The change in volume per atom and distance to the site's neighbours of 13 point defects in crystals that contain carbon are shown below. They were computed with UPET at the PET-OMat-S level.

\begin{tabular}{lrrrr}
\hline
crystal & crystal structure & defect & change in volume (\%) & mean distance to neighbours (Å) \\
\hline
TaNb2C3 & P-3m1 & W-doped, cell of 24 atoms & -0.744 & 2.218 \\
NbC & rock salt & Sc-doped, cell of 32 atoms & 0.357 & 2.276 \\
Si3C & P-4m2 & 3.33\% Sb & 1.759 & 2.485 \\
Y2C3N6 & C2/m & 16.7\% As & 27.950 & 1.804 \\
ZrHfCN & R3m & 14.3\% W & -1.451 & 2.287 \\
TiTaSi2C4 & P3m1 & 25\% Al & 2.391 & 2.011 \\
Nb2CN & P3m1 & 16.7\% Ta & -0.214 & 2.221 \\
YHfC4 & Pmmm & 16.7\% Ca & -0.083 & 2.828 \\
Si4GeC3 & P-43m & 6.25\% P & -0.438 & 1.978 \\
Hf2Ti2CN3 & R3m & 12.5\% Zr & 0.210 & 2.255 \\
TaC & rock salt & Ir-doped, cell of 32 atoms & -0.266 & 2.225 \\
ZrNb3Si2C6 & P3m1 & 16.7\% N & -1.608 & 1.802 \\
Hf2TlC & P6\_3/mmc & 12.5\% S & 1.988 & 2.450 \\
\hline
\end{tabular}

Knowing the distance to the site's neighbours of a crystal in this table says little about its change in volume per atom.